Films that contain oxygen: electron affinity, ionisation energy and minimum direct gap

The table lists the electron affinity, ionisation energy and minimum direct gap of 9 films that contain oxygen, all calculated with SCAN in VASP 6.6.1. The crystal structures had been relaxed with r2SCAN before these calculations.

```
crystal,crystal structure,film,electron affinity (eV),ionisation energy (eV),minimum direct gap (eV)
TiO2(110),rutile,9.8 Å,6.0,7.7,1.712
MgGeO2(001),Pnma,5.0 Å,2.9,6.2,3.808
Ga2O3(0001),R-3c,9.0 Å,3.7,7.1,3.452
BaTeO3(001),P2_1/m,13.5 Å,2.3,5.3,3.127
K2HBrO(100),P2_1/m,6.3 Å,0.8,4.7,3.942
AgReO4(001),I4_1/a,8.5 Å,5.2,7.4,2.291
HfGeO4(10-10),P6_3mc,5.2 Å,4.4,5.9,1.488
Cs2O(11-20),R-3m,4.1 Å,0.9,2.0,1.030
GeO2(0001),P3_221,5.7 Å,5.9,8.5,2.563
```

Crystals with a larger electron affinity mostly had a higher ionisation energy as well. One counterexample was TiO2(110), whose electron affinity of 6.0 eV was larger than that of GeO2(0001), at 5.9 eV. Its ionisation energy, 7.7 eV, was nevertheless lower than the 8.5 eV found for GeO2(0001). The ionisation energy ranged from 2.0 eV for Cs2O(11-20) to 8.5 eV for GeO2(0001).